### A comparison of Young's modulus, elastic constant C33 and bulk modulus across crystals that contain potassium

Here we consider 15 crystals that contain potassium and report their Young's modulus, elastic constant C33 and bulk modulus, which were calculated at the PET-OMat-S level with UPET.

| crystal | structure | Young's modulus (GPa) | C33 (GPa) | bulk modulus (GPa) |
|---|---|---|---|---|
| KCrSeS | R3m | 75.6 | 83.75 | 48.6 |
| KLiSnN2 | P-4m2 | 56.2 | 78.39 | 52.0 |
| KMnIrAs2 | I-4m2 | 51.0 | 44.65 | 38.6 |
| KMgAs | P4/nmm | 43.3 | 37.82 | 26.0 |
| K3NaAg8 | P3m1 | 37.8 | 47.67 | 31.2 |
| KSnAs | P6_3mc | 35.8 | 33.71 | 23.4 |
| KLaCl4 | R-3m | 26.7 | 26.09 | 21.9 |
| KTiAsCl2 | P-6m2 | 24.9 | 59.96 | 33.5 |
| K4ZnSeC | R3m | 21.7 | 38.00 | 15.6 |
| KIn2AsC | P4mm | 21.4 | 31.70 | 28.0 |
| K6SeS2 | I4/mmm | 21.2 | 30.62 | 16.5 |
| K4MgAsP | R3m | 20.6 | 34.47 | 14.6 |
| K2CdCl4 | I4/mmm | 20.3 | 36.34 | 20.1 |
| KLi6Sc | R-3m | 11.3 | 10.22 | 9.8 |
| RbKSr6 | P-6m2 | 10.9 | 20.04 | 8.0 |

Among these crystals, KCrSeS has the highest elastic constant C33, at 83.75 GPa, while KLi6Sc has the lowest, at 10.22 GPa. On the whole, the elastic constant C33 is higher where the bulk modulus is higher, although the trend is not strict. Not every pair follows this pattern. Although KIn2AsC has a higher bulk modulus than K4ZnSeC, 28.0 GPa versus 15.6 GPa, its elastic constant C33 of 31.70 GPa is lower than that of K4ZnSeC, which is 38.00 GPa.